In the table I have put together the distance to the site's neighbours and substitution energy of 9 phosphorus-doped crystals. I calculated every value myself in UPET at the PET-MAD-S 1.6 level.

| crystal | crystal structure | defect | mean distance to neighbours (Å) | substitution energy (eV) |
|---|---|---|---|---|
| HfTaN2 | P-6m2 | P-doped, cell of 36 atoms | 2.38 | 3.7 |
| HfTa3C4 | Pm-3m | P-doped, cell of 32 atoms | 2.43 | 1.5 |
| Hf2Ti4C3N3 | Cm | P-doped, cell of 24 atoms | 2.32 | 1.2 |
| WSiC2 | P3m1 | P-doped, cell of 32 atoms | 2.18 | 0.9 |
| BiSb3Te6 | – | P-doped, sheet, cell of 30 atoms | 2.51 | 0.9 |
| TaCu3Te4 | P-43m | P-doped, cell of 32 atoms | 2.32 | 0.5 |
| Si3Ge2 | Imm2 | P-doped, cell of 30 atoms | 2.37 | 0.1 |
| SiSn | Cm | P-doped, cell of 32 atoms | 2.61 | 0.0 |
| Si7C | P-43m | P-doped, cell of 32 atoms | 2.36 | -1.6 |

As far as this table shows, the substitution energy does not follow the distance to the site's neighbours in any obvious way. The distance to the site's neighbours ranges from 2.18 Å for P-doped WSiC2 to 2.61 Å for P-doped SiSn.